# A table of density, longitudinal speed of sound and Young's modulus for crystals that contain mercury

What follows is a table of 12 crystals that contain mercury with their density, longitudinal speed of sound and Young's modulus, each value calculated with r2SCAN in VASP 6.6.1.

| crystal | density (g/cm³) | longitudinal speed of sound (km/s) | Young's modulus (GPa) |
|---|---|---|---|
| Hg3PbTe4 (Pm-3m) | 9.1 | 2.759 | 44 |
| SrHg (CsCl type) | 7.7 | 2.697 | 44 |
| Hg6TeS5 (P31m) | 7.5 | 3.115 | 39 |
| CdHg3Te4 (P-43m) | 7.2 | 2.839 | 36 |
| HgPb2TeS2 (P3m1) | 7.1 | 2.293 | 21 |
| CdHg2Se3 (Cmc2_1) | 7.0 | 3.111 | 37 |
| HgCdTe2 (P3m1) | 6.7 | 2.951 | 36 |
| GaAgHg2Se2S2 (Fmm2) | 6.5 | 3.455 | 43 |
| GaAgHg2SeS3 (Cm) | 6.4 | 3.542 | 45 |
| Cd2HgTe3 (I-4m2) | 6.3 | 3.054 | 38 |
| Cd3HgSeS3 (P3m1) | 5.6 | 3.781 | 44 |
| HgP4 (P2_1/c) | 5.0 | 3.875 | 57 |

No crystal in the table has a longitudinal speed of sound above that of HgP4, which is 3.875 km/s, or below that of HgPb2TeS2, which is 2.293 km/s. The density tends to move opposite to the longitudinal speed of sound, in the sense that crystals whose longitudinal speed of sound is higher mostly have a lower density. Not every pair fits, though. Hg6TeS5 has a longitudinal speed of sound of 3.115 km/s and HgCdTe2 one of 2.951 km/s, so Hg6TeS5 is the one with the higher longitudinal speed of sound, and still its density of 7.5 g/cm³ is higher than the 6.7 g/cm³ of HgCdTe2. Hg3PbTe4 is likewise out of line when set next to HgPb2TeS2. It has the higher longitudinal speed of sound of the two (2.759 km/s, against 2.293 km/s for HgPb2TeS2), while its density of 9.1 g/cm³ is higher than the 7.1 g/cm³ found for HgPb2TeS2. Averaged over the 6 crystals that contain tellurium, the longitudinal speed of sound is 2.835 km/s, compared with 3.410 km/s for the rest.